This page collects calculated density, band gap and Poisson's ratio for 9 crystals of space group R3m. The calculations used WC as implemented in SIESTA.

```
crystal   density (g/cm³)  band gap (eV)  Poisson's ratio
Hg2TeSe              7.86           0.00            0.378
InAgSeS              6.66           0.00            0.354
Zn2TeSe              5.43           0.54            0.325
KNbO3                4.65           1.84            0.323
ZnAlSbSe             4.58           0.20            0.295
MgGeN2               4.23           0.00            0.288
ZnAlPSe              3.86           2.09            0.282
Mg2TeSe              3.50           1.74            0.359
Al2AsP               3.01           1.30            0.269
```

The highest Poisson's ratio in the table belongs to Hg2TeSe (0.378), the lowest to Al2AsP (0.269). There is a general tendency for the Poisson's ratio to be higher in crystals where the density is higher. Compare KNbO3 and Mg2TeSe: the density of KNbO3 is higher (4.65 g/cm³ against 3.50 g/cm³), while its Poisson's ratio of 0.323 is lower than the 0.359 of Mg2TeSe. Crystals that contain aluminium (3 of them) average 0.282 in Poisson's ratio, compared with 0.338 for the remaining entries.